For 6 crystals of space group Cm, the table gives the effective hole mass, effective electron mass and minimum direct gap. These are calculated values, obtained with PBE in CP2K 2026.2. Structures were relaxed with r2SCAN first, and the properties were then calculated on those fixed structures with a different method. Keep in mind that the mean atomic mass is simply worked out from the formula and is not an output of the calculations.

```
crystal     hole mass (mₑ)  electron mass (mₑ)  mean atomic mass (u)  minimum direct gap (eV)
ZrSnPb2Se6             1.1               0.587                   110                     0.90
Ge4SnTe4Se             0.2               0.255                   100                     0.53
Al3Ga4As7              0.1               0.067                    63                     1.04
AlGaSb4N6              1.8               1.042                    56                     1.11
ZrHf2TiO8              3.0               1.067                    52                     3.11
Al2Ga3InN6             0.6               0.200                    38                     1.86
```

The minimum direct gap spans a range from 0.53 eV for Ge4SnTe4Se up to 3.11 eV for ZrHf2TiO8, which mark the smallest and largest values in the set. Looking down the table, you will see that a smaller minimum direct gap mostly comes with a higher mean atomic mass, although not in every case. A case that breaks the pattern is ZrSnPb2Se6. Its mean atomic mass of 110 u is higher than the 100 u of Ge4SnTe4Se, and yet its minimum direct gap, at 0.90 eV, is larger than the 0.53 eV of Ge4SnTe4Se.